**Density of states near the Fermi level and work function, films that contain zirconium**

Entries: 6 films that contain zirconium. For each, density of states near the Fermi level and work function as calculated with PW91 (Quantum ESPRESSO 7.5). Crystal structures were relaxed with PBE before these calculations.

| crystal | crystal structure | film | DOS within 0.2 eV of the Fermi level (states/eV per atom) | work function (eV) |
|---|---|---|---|---|
| ZrNbC2(001) | – | 9 Å, Zr at the surface | 0.3 | 3.39 |
| ZrS(110) | – | 8 Å, S at the surface | 0.6 | 3.05 |
| ZrInCuBi(100) | P4/nmm | 6.3 Å | 0.6 | 4.05 |
| ZrTaIr2Si2(100) | Pmn2_1 | 7.8 Å | 0.7 | 4.57 |
| Zr3Te2S(110) | – | 8 Å, Te at the surface | 0.8 | 3.94 |
| ZrIr3(111) | Cu3Au type | 11.5 Å | 1.0 | 4.77 |

Of all entries, ZrIr3(111) has the highest density of states near the Fermi level and ZrNbC2(001) the lowest (1.0 states/eV per atom and 0.3 states/eV per atom). In most rows a larger work function goes with a higher density of states near the Fermi level. ZrNbC2(001) vs ZrS(110): the work function of ZrNbC2(001) is larger (3.39 eV vs 3.05 eV), its density of states near the Fermi level lower (0.3 states/eV per atom vs 0.6 states/eV per atom). Contrary to the trend.